**Density and volume per atom of crystals of space group Cmmm**

Below are 15 crystals of space group Cmmm with their density and volume per atom. The values come from calculations with PBE, run in VASP. The column for mean atomic mass follows directly from each formula.

| crystal | density (g/cm³) | volume per atom (Å³) | mean atomic mass (u) |
|---|---|---|---|
| Bi3F | 10.23 | 26.20 | 161.48 |
| AlO2 | 2.32 | 14.05 | 19.66 |
| Mg3Zn2O | 2.90 | 20.93 | 36.61 |
| SiSn4 | 6.19 | 27.00 | 100.58 |
| NbSnSe4 | 5.38 | 27.11 | 87.92 |
| GaIr3 | 18.42 | 14.57 | 161.60 |
| SrZn2Tl2 | 5.59 | 37.22 | 125.43 |
| ZrIn2S2 | 5.70 | 22.42 | 77.00 |
| ZnH2 | 4.15 | 8.99 | 22.47 |
| AlIn3N4 | 7.43 | 11.94 | 53.43 |
| Be | 1.53 | 9.80 | 9.01 |
| I | 4.41 | 47.79 | 126.90 |
| In2PtSe2 | 6.72 | 28.81 | 116.53 |
| NaBe3 | 1.33 | 15.57 | 12.51 |
| Hf3C4 | 9.71 | 14.25 | 83.36 |

The density is highest for GaIr3 (18.42 g/cm³) and lowest for NaBe3 (1.33 g/cm³). The density and the mean atomic mass tend to rise together. A higher density mostly goes with a higher mean atomic mass. Compare AlIn3N4 and I. AlIn3N4 has a higher density, 7.43 g/cm³ against 4.41 g/cm³. Yet its mean atomic mass is lower, 53.43 u against 126.90 u. Why is I less dense than AlIn3N4 although its atoms are heavier? Its atoms take more room: 47.79 Å³ against 11.94 Å³. Density is mean atomic mass over volume per atom, so this decides it. The trend likewise fails for Hf3C4 and SrZn2Tl2. With 9.71 g/cm³, Hf3C4 has a higher density than SrZn2Tl2 at 5.59 g/cm³. But Hf3C4 has a lower mean atomic mass: 83.36 u against 125.43 u. Density is mean atomic mass divided by volume per atom. SrZn2Tl2 has heavier atoms than Hf3C4. But its volume per atom is 37.22 Å³, against 14.25 Å³. So SrZn2Tl2 is the less dense one. Volumes from PBE are usually a little larger than measured ones. The densities are then slightly too low.